# Computed maximum atomic spin moment, maximum gap near the Fermi level and defect formation energy of scandium vacancies

Here we list maximum atomic spin moment, maximum gap near the Fermi level and defect formation energy for 7 scandium vacancies. The calculations used PBEsol and were run in Quantum ESPRESSO.

```
crystal    crystal structure                                      defect  max. spin moment of an atom (μB)  max. gap near the Fermi level (eV)  defect formation energy (eV)
YSc3InN5                  Cm  Sc vacancy (site 1 of 3), cell of 29 atoms                               0.2                                 1.2                          9.48
ScGaN2                  P3m1                Sc vacancy, cell of 35 atoms                               0.5                                 1.2                         10.12
Sc2GaN3                 P3m1  Sc vacancy (site 1 of 4), cell of 35 atoms                               0.5                                 1.5                         10.75
LaYSc2O6                  R3  Sc vacancy (site 1 of 2), cell of 29 atoms                               0.5                                 3.7                         11.33
ScAlGa2O6                 R3                Sc vacancy, cell of 39 atoms                               0.4                                 3.3                         13.08
Sc2AlInO6                 R3  Sc vacancy (site 1 of 2), cell of 39 atoms                               0.4                                 3.4                         13.26
LaScO3                  Pnma                Sc vacancy, cell of 39 atoms                               0.3                                 3.9                         13.66
```

As a rule of thumb, a larger maximum gap near the Fermi level comes with a higher defect formation energy in this table. Some crystals do not follow it. Compare the Sc vacancy in LaYSc2O6 and the Sc vacancy in ScAlGa2O6. The Sc vacancy in LaYSc2O6 has the larger maximum gap near the Fermi level, 3.7 eV against 3.3 eV. But its defect formation energy is lower, 11.33 eV against 13.08 eV. The highest defect formation energy belongs to the Sc vacancy in LaScO3 (13.66 eV). The lowest defect formation energy belongs to the Sc vacancy in YSc3InN5 (9.48 eV).

All defects carry no charge. Atoms are exchanged with the pure elements when computing the energies.